Calculated values: formation energy and band gap of crystals of space group Cm that contain nitrogen

Listed here are 9 crystals of space group Cm that contain nitrogen together with their formation energy and band gap. All values were obtained from PBE calculations carried out in VASP 6.6.1.

| crystal | formation energy (eV/atom) | band gap (eV) |
|---|---|---|
| GaInAsN | 0.08 | 0.00 |
| GaInBN3 | -0.10 | 1.24 |
| Ga2InBN4 | -0.18 | 1.12 |
| AlGa3AsPN2 | -0.34 | 0.00 |
| AlInBN3 | -0.45 | 0.84 |
| Al2InBN4 | -0.64 | 1.72 |
| TaNb5C2N4 | -0.89 | 0.00 |
| Sc2Al2GaInN6 | -1.02 | 2.30 |
| HfTi5CN5 | -1.61 | 0.00 |

The 6 crystals that contain indium have a mean band gap of 1.20 eV, compared with 0.00 eV for the rest. The formation energy and the band gap of these crystals show no evident connection.